## Point defects in crystals that contain aluminium: calculated density of states near the Fermi level and defect formation energy

The table below lists the density of states near the Fermi level and defect formation energy of 13 point defects in crystals that contain aluminium, all calculated with PBEsol in VASP.

```
crystal,crystal structure,defect,DOS within 0.4 eV of the Fermi level (states/eV per atom),defect formation energy (eV)
Al2Cu,Pmmm,"Al vacancy (next to 10 Al and 2 Cu), cell of 35 atoms",0.33,0.553
Y2AlGaNi8,Cmmm,"C interstitial, cell of 37 atoms",0.64,1.699
TiAl2,Cmmm,"Al vacancy (site 3 of 3), cell of 35 atoms",0.56,1.905
Al2CuRh,Pmm2,"Rh vacancy (site 3 of 3), cell of 23 atoms",0.30,2.035
Ti3TaAl8,Cm,"N interstitial, cell of 25 atoms",0.47,-1.322
TiAlCu6,Pmm2,"Al-on-Ti antisite, cell of 32 atoms",0.42,-0.569
LuAlNiRe,F-43m,"Lu-on-Re antisite, cell of 32 atoms",0.69,-0.291
Ti2AlCu,Pmmm,"Al-on-Cu antisite, cell of 32 atoms",0.91,-0.657
AlPd6BBi,P-6,"B interstitial, cell of 28 atoms",0.28,0.445
Ti5AlSiC3,R3m,"Al-on-Si antisite, cell of 40 atoms",0.33,0.596
Al2CoCu,P4/mmm,"Al vacancy, cell of 31 atoms",0.46,2.314
NbAlCuRu,Pmmm,"Ru vacancy, cell of 31 atoms",0.60,1.760
Al3NiRu,I4mm,"Ru-on-Ni antisite, cell of 25 atoms",0.31,-0.195
```

Of all the crystals in the table, the Al-on-Cu antisite in Ti2AlCu has the highest density of states near the Fermi level, 0.91 states/eV per atom, and the B interstitial in AlPd6BBi the lowest, 0.28 states/eV per atom. In this set of crystals, knowing the density of states near the Fermi level tells us little about the defect formation energy.

In what follows the defects are neutral, and the energies assume that atoms are exchanged with the pure elements.